For 14 crystals that contain tellurium, mean nearest-neighbour distances were computed. The method was PBE+D3(BJ), and the program was VASP. The table shows the results. The mean atomic mass follows directly from the formula. It was not calculated.

```json
[
  {"crystal": "TaTe2 (P6_3/mmc)", "mean nearest-neighbour distance (Å)": 2.7870, "mean atomic mass (u)": 145},
  {"crystal": "BiSb3Te4Se2 (R3m)", "mean nearest-neighbour distance (Å)": 3.0021, "mean atomic mass (u)": 124},
  {"crystal": "BiSb3Te4S2 (Cm)", "mean nearest-neighbour distance (Å)": 2.9345, "mean atomic mass (u)": 115},
  {"crystal": "InSbTe2Se (R3m)", "mean nearest-neighbour distance (Å)": 2.9308, "mean atomic mass (u)": 114},
  {"crystal": "ZnSnTe2 (P-6m2)", "mean nearest-neighbour distance (Å)": 2.7625, "mean atomic mass (u)": 110},
  {"crystal": "Zr2Te3Se (P-6m2)", "mean nearest-neighbour distance (Å)": 2.8546, "mean atomic mass (u)": 107},
  {"crystal": "WMoTe2S2 (Pm)", "mean nearest-neighbour distance (Å)": 2.5272, "mean atomic mass (u)": 100},
  {"crystal": "GaInTeSe (P-6m2)", "mean nearest-neighbour distance (Å)": 2.6122, "mean atomic mass (u)": 98},
  {"crystal": "In4TeSe2S (R3m)", "mean nearest-neighbour distance (Å)": 2.6812, "mean atomic mass (u)": 97},
  {"crystal": "Ga2TeSe (R3m)", "mean nearest-neighbour distance (Å)": 2.5126, "mean atomic mass (u)": 87},
  {"crystal": "MoTeS (P-3m1)", "mean nearest-neighbour distance (Å)": 2.5152, "mean atomic mass (u)": 85},
  {"crystal": "Nb2TeSe2S (P3m1)", "mean nearest-neighbour distance (Å)": 2.5824, "mean atomic mass (u)": 84},
  {"crystal": "Zn2Si2Te3Se3 (Cm)", "mean nearest-neighbour distance (Å)": 2.4614, "mean atomic mass (u)": 81},
  {"crystal": "WMo3Te2S6 (Pm)", "mean nearest-neighbour distance (Å)": 2.4517, "mean atomic mass (u)": 77}
]
```

Sorted by mean atomic mass, the crystals show a mostly rising mean nearest-neighbour distance. A crystal with a higher mean atomic mass usually has a larger mean nearest-neighbour distance. Compare TaTe2 and BiSb3Te4S2. For TaTe2, the mean atomic mass is 145 u, for BiSb3Te4S2 it is 115 u. So the mean atomic mass of TaTe2 is higher. But the mean nearest-neighbour distance of TaTe2, 2.7870 Å, is smaller than that of BiSb3Te4S2, 2.9345 Å. BiSb3Te4Se2 has the largest mean nearest-neighbour distance in the table, 3.0021 Å. The smallest mean nearest-neighbour distance belongs to WMo3Te2S6, with 2.4517 Å.